Densities of states near the Fermi level across crystals that contain phosphorus

Below you'll find 9 crystals that contain phosphorus with their densities of states near the Fermi level. These are calculated values. The method was PBEsol+D3(BJ), run in GPAW 26.7.0. I took structures that had already been relaxed with PBE. The mean atomic mass was not calculated. It is read off from the formula of each crystal.

```
crystal     structure  DOS within 0.2 eV of the Fermi level (states/eV per atom)  mean atomic mass (u)
Ca3Hg3As2P        P-6                                                       0.40                   100
SnP              I4mm                                                       0.26                    75
Ba3Hg3As2P        P-6                                                       0.42                   133
LiLaPbP2         Pmmm                                                       0.30                    83
Ga2PN             R3m                                                       0.08                    46
Sr3Hg3As2P        P-6                                                       0.38                   116
AgGe2BiP4         I-4                                                       0.16                    73
SrPbP           P-6m2                                                       0.34                   109
Ga3InSbP3        Pmm2                                                       0.02                    67
```

Crystals with a higher density of states near the Fermi level mostly have a higher mean atomic mass as well. It is a tendency, not a strict rule. Against this, Ca3Hg3As2P has a higher density of states near the Fermi level than Sr3Hg3As2P (0.40 states/eV per atom against 0.38 states/eV per atom). Its mean atomic mass, 100 u, is lower than that of Sr3Hg3As2P, 116 u. The series Ca3Hg3As2P 0.40 states/eV per atom, Sr3Hg3As2P 0.38 states/eV per atom, Ba3Hg3As2P 0.42 states/eV per atom changes only one element, down the periodic table. The density of states near the Fermi level is not monotonic here. The mean density of states near the Fermi level is 0.40 states/eV per atom for the 3 crystals that contain mercury. It is 0.19 states/eV per atom for all others. The highest density of states near the Fermi level belongs to Ba3Hg3As2P, with 0.42 states/eV per atom. The lowest belongs to Ga3InSbP3, with 0.02 states/eV per atom.